Point defects in crystals that contain aluminium: defect formation energy, density of states near the Fermi level, outward shift of the neighbours and maximum shift of a host atom

For this part of the report we calculated the defect formation energy, density of states near the Fermi level, outward shift of the neighbours and maximum shift of a host atom of 10 point defects in crystals that contain aluminium using PBEsol in the unnamed plane-wave code, and the results are collected in the table.

```
crystal	crystal structure	defect	defect formation energy (eV)	DOS within 0.4 eV of the Fermi level (states/eV per atom)	mean outward shift of neighbours (Å)	max. shift of a host atom (Å)
Lu2AlGaB8	Amm2	Ga-on-B antisite (site 2 of 5), cell of 24 atoms	3.881	0.145	0.211	0.3
La2Al2GaAs	Imm2	As-on-Ga antisite, cell of 30 atoms	-0.200	0.395	0.055	0.1
Al3CuRu2	P4/mmm	Al-on-Cu antisite, cell of 24 atoms	0.381	0.365	0.023	0.1
SrCaZr2Al8	R3m	Al-on-Zr antisite (next to 12 Al, 1 Sr and 3 Zr), cell of 36 atoms	2.000	0.477	0.014	0.2
Al5Ni3	C2/m	Al vacancy (next to 6 Al and 6 Ni), cell of 31 atoms	0.835	0.421	-0.002	0.2
LaYAl6	P-6m2	Al vacancy (site 1 of 2), cell of 47 atoms	1.685	0.395	-0.016	0.1
Al5Co4Pt	P4/mmm	Co-on-Al antisite (site 3 of 3), cell of 40 atoms	1.966	0.527	-0.016	0.0
Al2Cu	Cmcm	Al vacancy (next to 8 Al and 4 Cu), cell of 35 atoms	0.535	0.341	-0.059	0.2
AlCuAg	Imm2	Ag vacancy, cell of 26 atoms	0.931	0.250	-0.077	0.3
Th2AlH4	I4/mcm	H vacancy, cell of 41 atoms	0.782	0.330	-0.128	0.1
```

Of all the crystals in the table, the Ga-on-B antisite in Lu2AlGaB8 has the largest outward shift of the neighbours (0.211 Å) and the H vacancy in Th2AlH4 the smallest (-0.128 Å). For these crystals, the density of states near the Fermi level does not follow the outward shift of the neighbours in any obvious way.

All defects here are neutral. Their energies are given for atoms exchanged with the pure elements.